For 6 films that contain indium we calculated the ionisation energy and band gap with BLYP, running VASP, and the results are summarised below. The crystal structures had been relaxed beforehand with PBEsol.

| crystal | crystal structure | film | ionisation energy (eV) | band gap (eV) |
|---|---|---|---|---|
| AlInCdO4(11-20) | R3m | 8.3 Å | 5.75 | 1.3 |
| Al2GaIn2P5(11-20) | R3m | 8.0 Å | 5.23 | 1.4 |
| In2AsP(11-20) | P3m1 | 4.2 Å | 5.14 | 1.8 |
| GaInTe2(11-20) | R-3m | 4.2 Å | 4.95 | 0.5 |
| InI(001) | Cmcm | 14.1 Å | 4.92 | 1.7 |
| InCu3O2(0001) | R-3m | 6.5 Å | 4.62 | 1.1 |

We see no obvious link between ionisation energy and band gap in this set. GaInTe2(11-20) and InI(001) are close in ionisation energy, 4.95 eV against 4.92 eV, but not in band gap, 0.5 eV against 1.7 eV. The ionisation energy ranges from 4.62 eV for InCu3O2(0001) to 5.75 eV for AlInCdO4(11-20).